**Formation energy, effective electron mass and elastic constant C33 of crystals of space group I-4 that contain sulfur**

The table lists the formation energy, effective electron mass and elastic constant C33 of 9 crystals of space group I-4 that contain sulfur. All values were calculated with PBEsol in VASP.

```
crystal	formation energy (eV/atom)	electron mass (mₑ)	C33 (GPa)
In2HgS4	-0.464	0.1	44.27
MgZn4S5	-0.928	0.2	98.58
AlGaCdS4	-0.836	0.2	56.34
Al2CdS4	-0.971	0.3	56.68
LiSiBS4	-0.768	0.5	66.57
SiPbS4	-0.332	0.6	30.65
HfSnS4	-0.736	0.6	29.42
TiSnS4	-0.668	0.6	36.98
InAsS4	-0.204	0.8	30.03
```

Crystals with a higher formation energy mostly have a lower elastic constant C33. The trend has exceptions. One is In2HgS4. Its formation energy is -0.464 eV/atom, above the -0.736 eV/atom of HfSnS4. But its elastic constant C33, 44.27 GPa, is higher than the 29.42 GPa of HfSnS4. Of all the crystals, MgZn4S5 has the highest elastic constant C33. It is 98.58 GPa. At the other end stands HfSnS4, with 29.42 GPa.